We calculated the density and mean nearest-neighbour distance of 20 crystals that contain fluorine with r2SCAN, using VASP 6.6.1, and collected the results in the table.

| crystal | structure | density (g/cm³) | mean nearest-neighbour distance (Å) |
|---|---|---|---|
| KNaF2 | R-3m | 2.7 | 2.423 |
| MgF2 | Pa-3 | 3.5 | 2.009 |
| FeF3 | R-3c | 3.8 | 1.924 |
| K2AgSbF6 | Fm-3m | 3.8 | 2.392 |
| VCuCl2F | P2/m | 3.8 | 2.251 |
| Li2CuF4 | P2_1/c | 3.8 | 1.917 |
| KInF4 | I-4m2 | 3.8 | 2.109 |
| CsAsF6 | R-3 | 4.0 | 1.916 |
| CaZnF4 | P4/mmm | 4.2 | 2.231 |
| LiCu2F4 | spinel | 4.4 | 1.966 |
| MgGa2N2F2 | F-43m | 4.5 | 1.987 |
| Cs3Bi2AsF18 | P-3 | 4.7 | 2.066 |
| BiF3 | ReO3 type | 4.8 | 2.260 |
| SbO2F | P4/mmm | 4.9 | 1.930 |
| BaLiF3 | cubic perovskite | 5.3 | 2.152 |
| BaCuF3 | cubic perovskite | 5.7 | 2.281 |
| Ti4Pb2ClO9F | Cm | 5.8 | 2.013 |
| Nb4TlO5F | P4/mmm | 7.6 | 2.178 |
| AuF | rock salt | 11.6 | 2.489 |
| Ta2F | Fmmm | 13.2 | 2.076 |

- The largest mean nearest-neighbour distance in the table belongs to AuF (2.489 Å), the smallest to CsAsF6 (1.916 Å).
- The density does not follow the mean nearest-neighbour distance in any clear way here.
- A similar mean nearest-neighbour distance does not mean a similar density. Cs3Bi2AsF18 and Ta2F have a mean nearest-neighbour distance of 2.066 Å and 2.076 Å, but a density of 4.7 g/cm³ and 13.2 g/cm³.